### A worked example: density of states near the Fermi level, surface energy and work function in films with (001) faces

We calculated the density of states near the Fermi level, surface energy and work function of 9 films with (001) faces with PBEsol, running the calculations in GPAW 26.7.0. The table gathers the results.

```
crystal        crystal structure    film  DOS within 0.2 eV of the Fermi level (states/eV per atom)  surface energy (J/m²)  work function (eV)
NiRuMo(001)                 C2/m  18.0 Å                                                       1.08                  3.263                 4.9
Ti3CN2(001)                 Immm  13.5 Å                                                       0.38                  2.940                 3.0
Ti2NbCN2(001)               Immm   4.6 Å                                                       0.44                  2.787                 3.1
Pt2Mo(001)                  Immm  12.4 Å                                                       0.84                  2.692                 5.5
Ti2N(001)               I4_1/amd   4.4 Å                                                       0.57                  1.958                 3.4
Al4Co3(001)                 C2/m   4.5 Å                                                       1.08                  1.891                 4.3
Al3Ag(001)                  C2/m   9.6 Å                                                       0.36                  1.038                 4.2
In(001)                   I4/mmm  15.7 Å                                                       0.47                  0.513                 4.0
PbBi(001)              rock salt  16.0 Å                                                       0.73                  0.325                 4.3
```

Splitting the table helps here. Crystals that contain titanium, 3 in all, average 0.46 states/eV per atom in density of states near the Fermi level, and the rest average 0.76 states/eV per atom. Sort the rows by work function and the density of states near the Fermi level mostly climbs along with it, so a larger work function usually means a higher density of states near the Fermi level. Not every pair follows this rule. Al3Ag(001) has a larger work function than Ti2NbCN2(001) (4.2 eV against 3.1 eV), yet its density of states near the Fermi level is lower: 0.36 states/eV per atom against 0.44 states/eV per atom.